Here are 12 crystals with the Heusler structure, and for each one we've got the Debye temperature, lattice parameter a, density and elastic constant C11, computed with r2SCAN using VASP.

\begin{tabular}{lrrrr}
\hline
crystal & elastic Debye temperature (K) & a (Å) & density (g/cm³) & C11 (GPa) \\
\hline
HfRu2Sn & 406.2 & 6.3992 & 12.7 & 390 \\
TiTaRu2 & 365.7 & 6.2315 & 11.8 & 351 \\
TaAlFe2 & 554.3 & 5.8664 & 10.5 & 452 \\
ScTaFe2 & 444.1 & 6.1067 & 9.8 & 387 \\
LaAlHg2 & 63.7 & 7.3123 & 9.6 & 77 \\
AlRu2Mo & 436.0 & 6.0841 & 9.6 & 353 \\
Ni2AgGe & 145.6 & 5.9115 & 9.6 & 177 \\
GaFeCo2 & 504.7 & 5.6685 & 8.9 & 282 \\
FeCo2Ge & 500.3 & 5.7040 & 8.8 & 301 \\
NbAlFe2 & 617.0 & 5.8730 & 7.6 & 425 \\
MgNi2Sn & 369.2 & 6.1094 & 7.6 & 165 \\
VAlFe2 & 710.4 & 5.6577 & 7.0 & 462 \\
\hline
\end{tabular}

Crystals with a larger lattice parameter a mostly have a lower Debye temperature. HfRu2Sn and Ni2AgGe don't follow the trend. The lattice parameter a of HfRu2Sn is 6.3992 Å, that of Ni2AgGe 5.9115 Å, yet HfRu2Sn has the higher Debye temperature: 406.2 K against 145.6 K. The 6 crystals that contain iron have a mean Debye temperature of 555.1 K, the rest 297.7 K.